Crystals that contain molybdenum: calculated volume per atom, bulk modulus and Poisson's ratio

For 7 crystals that contain molybdenum, we calculated the volume per atom, bulk modulus and Poisson's ratio with PET-OMat-S, using UPET, and the results are collected in the table below.

| crystal | volume per atom (Å³) | bulk modulus (GPa) | Poisson's ratio |
|---|---|---|---|
| MoAs (NiAs type) | 16.28 | 170.11 | 0.26 |
| W3Mo5 (Cmm2) | 15.94 | 264.25 | 0.30 |
| AlIrWMo (Pmmm) | 15.08 | 245.03 | 0.33 |
| MoO3 (P4/nmm) | 14.59 | 83.96 | 0.21 |
| WMoO6 (P-1) | 14.03 | 47.36 | 0.19 |
| Ti3Al2Mo3C4 (P3m1) | 12.52 | 179.28 | 0.24 |
| MoSi3C4 (P3m1) | 11.05 | 204.87 | 0.27 |

The bulk modulus and the Poisson's ratio largely move together, so a higher bulk modulus mostly comes with a higher Poisson's ratio. Compare W3Mo5 with AlIrWMo. The bulk modulus is higher for W3Mo5 (264.25 GPa against 245.03 GPa), but the Poisson's ratio of W3Mo5 is lower (0.30 against 0.33). Among these crystals, AlIrWMo has the highest Poisson's ratio at 0.33, while WMoO6 has the lowest at 0.19.